# Work function, mean nearest-neighbour distance and density of states near the Fermi level for films that contain tantalum

This table holds work function, mean nearest-neighbour distance and density of states near the Fermi level of 8 films that contain tantalum. None of it is measured. I calculated everything with PBEsol in the unnamed code.

```
crystal            crystal structure                     film  work function (eV)  mean nearest-neighbour distance (Å)  DOS within 0.2 eV of the Fermi level (states/eV per atom)
Ti2Ta3W5(100)                      –   8 Å, Ti at the surface                 3.8                                 2.66                                                        1.2
TaCo2Cu(11-20)                  P3m1                    5.3 Å                 4.5                                 2.40                                                        1.1
ZrTaCu(100)                     I4mm                    7.2 Å                 3.9                                 2.71                                                        1.1
TaNb3Ru4(010)                   Cmmm                   17.8 Å                 4.5                                 2.63                                                        0.8
TiTaC(11-20)                    P3m1                    9.2 Å                 3.5                                 2.08                                                        0.8
Ta10Si3Pb2(101)                    –  10 Å, Pb at the surface                 4.1                                 2.60                                                        0.7
Ta3Mo9P4N8(10-10)                  –    7 Å, P at the surface                 5.0                                 2.17                                                        0.7
TaAl3(100)                    I4/mmm                   15.3 Å                 4.4                                 2.69                                                        0.3
```

The mean nearest-neighbour distance is largest for ZrTaCu(100), with 2.71 Å, and smallest for TiTaC(11-20), with 2.08 Å. Sorting by density of states near the Fermi level gives no clear order in the mean nearest-neighbour distance.